Calculated with r2SCAN in VASP 6.6.1, the net spin moment per atom and band gap on the k-point mesh of 8 crystals of three elements are collected in the table below. The geometries used here were relaxed with PBE+U in an earlier step. Gaps under 0.1 eV are given as zero. Unlike the other columns, the mean atomic mass follows directly from the formula.

```
crystal	structure	net moment per atom (μB)	mean atomic mass (u)	gap on the k-point mesh (eV)
Mg4MnO6	R-3c	0.00	22.56	3.1
Cs2Co3O4	C2/c	0.00	56.29	1.3
K6Ni2O5	C2/m	0.00	33.23	1.2
MgCo2F8	I422	0.00	26.74	1.1
Mn5CrO8	P1	0.07	32.48	0.7
NaV4O8	C2/m	0.08	27.29	0.0
NaMn7O12	Im-3	1.30	29.98	0.0
Mn4BO7	P6_3	1.37	28.55	0.0
```

In most pairs, the crystal with the larger band gap on the k-point mesh has the smaller net spin moment per atom. For the rest of the table the mean net spin moment per atom is 0.02 μB, compared with 0.69 μB for the 4 crystals that contain manganese.